### Data memo: density, minimum direct gap and volume per atom of crystals of four elements

Scope: 7 crystals of four elements. Quantities: density, minimum direct gap and volume per atom. Method: PBEsol, run in VASP. No calculation is needed for the mean atomic mass, which follows from the formula.

| crystal | mean atomic mass (u) | density (g/cm³) | minimum direct gap (eV) | volume per atom (Å³) |
|---|---|---|---|---|
| LiScZr2O6 (I-42m) | 33.03 | 4.446 | 3.23 | 12.3 |
| Ba3ZrTi2O9 (P4/mmm) | 49.53 | 6.149 | 1.93 | 13.4 |
| ScGaBN3 (Cm) | 27.92 | 4.577 | 1.89 | 10.1 |
| ZnCdSi2S6 (R3) | 42.63 | 3.839 | 1.51 | 18.4 |
| Al3In5AsP7 (Cm) | 59.17 | 4.146 | 1.18 | 23.7 |
| Al2Ga5As4P3 (R3m) | 56.80 | 4.361 | 1.01 | 21.6 |
| Sr2Zn3As2O2 (I4/mmm) | 61.47 | 5.934 | 0.70 | 17.2 |

The minimum direct gap and the mean atomic mass tend to move in opposite directions. Where the minimum direct gap is larger, the mean atomic mass is mostly lower. One exception is LiScZr2O6 against ScGaBN3: LiScZr2O6 has the larger minimum direct gap (3.23 eV against 1.89 eV), yet its mean atomic mass is higher (33.03 u against 27.92 u). Of all entries, LiScZr2O6 has the largest minimum direct gap (3.23 eV). The smallest belongs to Sr2Zn3As2O2 (0.70 eV). Mean minimum direct gap: 0.96 eV for the 3 crystals that contain arsenic, 2.14 eV for the rest.

Some of these crystals exist only on paper, and calculations of this kind do not show which ones can be made.